We calculated the volume per atom and minimum direct gap of 15 crystals that contain zirconium with AM05, using SIESTA, and collected the results in the table below.

| crystal | volume per atom (Å³) | minimum direct gap (eV) |
|---|---|---|
| Zr2SiGeO8 (P-4m2) | 24.747 | 5.0 |
| Zr3HfO8 (P-4m2) | 11.088 | 4.0 |
| Ba2ZrTiO6 (P4mm) | 13.835 | 2.4 |
| ZrSi3O8 (Fmm2) | 20.814 | 5.3 |
| Ba2ZrTiO6 (Fm-3m) | 13.590 | 2.3 |
| Zr3SiGe2N8 (Pm) | 14.426 | 1.9 |
| Zr3HfSe8 (P1) | 22.676 | 0.7 |
| Zr2HfTiO8 (C222) | 13.476 | 3.0 |
| Zr3HfS8 (P1) | 19.737 | 0.9 |
| ZrTiO4 (Pmma) | 12.840 | 2.2 |
| Zr2HfGeO8 (Cm) | 13.420 | 3.6 |
| ZrSF2 (P4/mmm) | 21.241 | 1.2 |
| ZrHfTiSiS8 (I-4) | 18.735 | 0.5 |
| BaZrO3 (cubic perovskite) | 14.714 | 3.3 |
| Ba2ZrTiO6 (P4/mmm) | 13.762 | 2.0 |

For the volume per atom, the range runs from 11.088 Å³ for Zr3HfO8 up to 24.747 Å³ for Zr2SiGeO8. The volume per atom does not follow the minimum direct gap in any obvious way here. If we take only the 4 crystals that contain silicon, the mean volume per atom is 19.680 Å³. For the rest it is 15.489 Å³.